### Computed minimum direct gap and elastic constant C12 across crystals of four elements

I run PBE calculations in Quantum ESPRESSO 7.5 for 7 crystals of four elements, and the table shows the resulting minimum direct gap and elastic constant C12.

| crystal | structure | minimum direct gap (eV) | C12 (GPa) |
|---|---|---|---|
| V2MnCoAs2 | R3m | 0.168 | 126 |
| HfAl2CdO6 | P-3m1 | 1.833 | 119 |
| Ti3Pt3SiGe2 | P3m1 | 1.328 | 114 |
| ZnCd3SeS3 | P3m1 | 1.045 | 42 |
| LiCdPO4 | I-4 | 3.807 | 42 |
| Sr6BiAsN2 | Fm-3m | 0.392 | 18 |
| Al2GaInSb4 | P-4m2 | 0.284 | 18 |

In this table, the elastic constant C12 does not follow the minimum direct gap in any clear way.